### Computed volume per atom and density for crystals that contain hydrogen

We calculated the volume per atom and density of 7 crystals that contain hydrogen with PBE, using GPAW, and collected the results in the table.

```
crystal            volume per atom (Å³)  density (g/cm³)
CsKMnH6 (F-43m)                  18.169             2.37
TlH2F (P4/mmm)                   16.920             5.53
ZrH (P4_2/mmc)                   13.015             5.88
KCuTe2H2 (Pm)                    27.847             3.58
BaSiBH (P3m1)                    16.196             4.54
NaZn2CuH6 (Fm-3m)                 9.325             3.98
Hf4H7O (P-43m)                    9.258            11.02
```

Where the density is higher, the volume per atom is usually smaller. One pair that goes against it is TlH2F (density 5.53 g/cm³, volume per atom 16.920 Å³) and NaZn2CuH6 (density 3.98 g/cm³, volume per atom 9.325 Å³). TlH2F has the higher density, yet its volume per atom is larger. TlH2F has the larger volume per atom, yet it is denser than NaZn2CuH6. The reason is that its atoms are heavier on average, 56 u against 22 u, and density is mean atomic mass over volume per atom. The highest density in the table belongs to Hf4H7O (11.02 g/cm³), the lowest to CsKMnH6 (2.37 g/cm³).